## Calculated net spin moments per atom for crystals of space group F-43m

Calculated with LDA in Quantum ESPRESSO 7.5, the net spin moments per atom of 8 crystals of space group F-43m are collected in the table below. The geometries used here were relaxed with PBEsol in an earlier step. No calculation enters the mean atomic mass, which the formula alone fixes.

| crystal | net moment per atom (μB) | mean atomic mass (u) |
|---|---|---|
| AlFe4GeO8 | 1.214 | 32.2 |
| MnFeCoSn | 1.033 | 72.1 |
| Mn2CoGe | 0.750 | 60.4 |
| MnIn4FeO8 | 0.653 | 49.9 |
| NbFeCoSi | 0.488 | 58.9 |
| Al4FeHgSe8 | 0.286 | 71.2 |
| CoCuAgSn | 0.097 | 87.3 |
| CoNiCuSn | 0.072 | 75.0 |

At 1.214 μB, the net spin moment per atom of AlFe4GeO8 is the largest in the set, and at 0.072 μB, that of CoNiCuSn is the smallest. Where the mean atomic mass is higher, the net spin moment per atom is usually smaller. The tendency fails for MnFeCoSn and NbFeCoSi. Although MnFeCoSn has the higher mean atomic mass, 72.1 u against 58.9 u, its net spin moment per atom of 1.033 μB is larger than the 0.488 μB of NbFeCoSi. MnFeCoSn and Al4FeHgSe8 match closely in mean atomic mass (72.1 u, 71.2 u) yet not in net spin moment per atom (1.033 μB, 0.286 μB). For the rest of the table the mean net spin moment per atom is 0.306 μB, compared with 0.735 μB for the 5 crystals that contain iron.